**The band gap and electronic permittivity of crystals that contain oxygen**

This table gives the band gap and electronic permittivity of 6 crystals that contain oxygen. The figures were calculated, using PBE within VASP 6.6.1.

| crystal | structure | band gap (eV) | electronic relative permittivity |
|---|---|---|---|
| Si3CO8 | Cmmm | 2.0 | 4.3 |
| Lu2GaInO6 | P-6m2 | 2.1 | 4.2 |
| Mg3ZnO4 | P2_1/m | 3.1 | 3.6 |
| Li2O | antifluorite | 5.0 | 2.9 |
| Ca2TiPbO6 | Fm-3m | 1.9 | 5.6 |
| TaAsO5 | P4/nmm | 3.5 | 4.4 |

For the band gap, the extremes are Li2O (5.0 eV) and Ca2TiPbO6 (1.9 eV), the former being the largest and the latter the smallest. There is a tendency, rather than a strict rule, for a larger band gap to accompany a lower electronic permittivity. One case running against this is TaAsO5, whose band gap (3.5 eV) exceeds that of Lu2GaInO6 (2.1 eV) while its electronic permittivity (4.4) is higher than that of Lu2GaInO6 (4.2).

Band gaps from PBE should be read as usually somewhat smaller than measured values.